The table lists the density and lattice parameter a of 6 crystals of space group Im-3m that contain germanium. I calculated all values with PBEsol in GPAW.

| crystal | density (g/cm³) | a (Å) |
|---|---|---|
| Zr4Co7Ge6 | 8.53 | 7.7885 |
| Ti4Co7Ge6 | 7.96 | 7.5702 |
| Hf4Ni7Ge6 | 10.84 | 7.8203 |
| Hf4Co7Ge6 | 11.11 | 7.7594 |
| Ta4Co7Ge6 | 11.67 | 7.6489 |
| Nb4Co7Ge6 | 9.05 | 7.6503 |

The density does not follow the lattice parameter a in any clear way here. A pair with almost equal lattice parameter a is Ta4Co7Ge6 and Nb4Co7Ge6, at 7.6489 Å and 7.6503 Å. Their density differs clearly, at 11.67 g/cm³ and 9.05 g/cm³. Along Ti4Co7Ge6 7.5702 Å, Zr4Co7Ge6 7.7885 Å, Hf4Co7Ge6 7.7594 Å, where one element moves down its group, the lattice parameter a follows no steady trend.